All distance to the site's neighbours and change in volume per atom values in the following table come from SevenNet-l3i5 calculations in SevenNet. The table covers 15 point defects in crystals that contain zirconium.

```
crystal     crystal structure                                           defect  mean distance to neighbours (Å)  change in volume (%)
Zr3Hf5N8                 P2/m                                          12.5% C                             2.28                   0.9
ZrHf3O8                  Pmm2                        V-doped, cell of 24 atoms                             1.89                  -0.3
ZrTi3O8                  C222                        N-doped, cell of 36 atoms                             2.01                   0.6
BaSrZrTiO6              F-43m                       Ta-doped, cell of 40 atoms                             2.00                   1.3
Zr2SnC               P6_3/mmc                                           25% Ga                             3.16                  -1.6
ZrPtSi2                Pmn2_1                                           25% As                             2.94                   8.5
Zr2Hf3N5                 R-3m                       Sn-doped, cell of 30 atoms                             2.45                   1.9
Sc8ZrN6                   R-3                                          16.7% O                             2.28                  -0.6
ZrN                      Immm  12.5% Hf, +3% biaxial strain in the (110) plane                             2.26                  -0.4
ZrTiN2                   R-3m                       Hf-doped, cell of 28 atoms                             2.24                  -0.3
Zr2Ti3N5                 R-3m                                            20% P                             2.62                   9.7
ZrTiAl2Sb2               F222                                         8.33% As                             3.15                  -1.0
ZrAl3                  I4/mmm                                          12.5% W                             2.84                  -1.9
Zr3TiO8                 I-42m                       Nb-doped, cell of 48 atoms                             1.94                  -0.3
Zr4C3N                  Pm-3m                        O-doped, cell of 32 atoms                             2.40                  -0.5
```

I find no clear connection between change in volume per atom and distance to the site's neighbours among these crystals.